This table reports calculated volume per atom and density for 16 crystals that contain aluminium. The calculations used r2SCAN in the unnamed plane-wave code.

| crystal | structure | volume per atom (Å³) | density (g/cm³) |
|---|---|---|---|
| YAl6GaO12 | P1 | 10.33 | 4.1 |
| GaAl3N4 | P6_3mc | 10.65 | 4.0 |
| Ti2Al3C4 | P6_3/mmc | 10.74 | 3.9 |
| Sc2AlInN4 | R-3m | 10.92 | 5.5 |
| ZnAlNO | Pmc2_1 | 11.03 | 4.6 |
| Al5InN6 | P31m | 11.14 | 4.1 |
| AlSbO3 | R3m | 11.42 | 5.7 |
| Al2NiCu | Heusler | 12.25 | 6.0 |
| YAl2InN4 | P-42m | 13.36 | 4.9 |
| AlAgPtRu | F-43m | 14.82 | 12.1 |
| TiAlCuAg | P4mm | 15.02 | 6.8 |
| Y4AlGaN6 | Cm | 15.33 | 4.8 |
| Al3Ga2Sb2P3 | R3m | 23.73 | 3.9 |
| Al2Se2S | Imm2 | 24.38 | 3.3 |
| AlGa2Ag3Se6 | C2 | 24.75 | 5.4 |
| Al3SbAs2 | Pm | 24.94 | 3.9 |

In this set, volume per atom and density do not appear to be related in any clear way. Dividing the mean atomic mass in u by the volume per atom in Å³ and multiplying by 1.6605 gives the density in g/cm³. Among the entries, the largest volume per atom belongs to Al3SbAs2, at 24.94 Å³, and the smallest to YAl6GaO12, at 10.33 Å³.